Table of minimum direct gap and volume per atom for crystals that contain magnesium

Calculations with PBEsol in VASP 6.6.1 give the minimum direct gap and volume per atom of the 12 crystals that contain magnesium shown in the table. The mean atomic mass column is derived from the formula of each crystal, not calculated.

```
crystal              minimum direct gap (eV)  volume per atom (Å³)  mean atomic mass (u)
Mg4Hg2SeS5 (P3m1)                      0.385                24.035                  61.5
Mg4Se3S (Pm)                           2.668                25.181                  45.8
Mg5TeSe2S2 (R3m)                       1.220                25.917                  47.1
MgZnO2 (P-3m1)                         1.875                 9.548                  30.4
BaLi2MgP2O8 (P-3m1)                    4.974                11.808                  26.1
Mg5CdO6 (P4/mmm)                       2.892                10.167                  27.5
Mg2Ge2N3Cl3 (R3)                       1.843                15.058                  34.2
Mg2N2O7 (C2/m)                         0.458                 9.204                  17.1
Mg4TeSe3 (R3m)                         1.468                27.839                  57.7
Mg2CdTe2Se (P3m1)                      1.088                31.155                  82.5
MgHfN2 (R-3m)                          2.284                11.043                  57.7
Mg2SeS (P6_3mc)                        2.648                24.287                  39.9
```

A higher mean atomic mass mostly goes with a larger volume per atom in this table. An exception: MgHfN2 has a higher mean atomic mass than Mg2SeS (57.7 u and 39.9 u), but the volume per atom of MgHfN2, 11.043 Å³, is smaller than that of Mg2SeS, 24.287 Å³.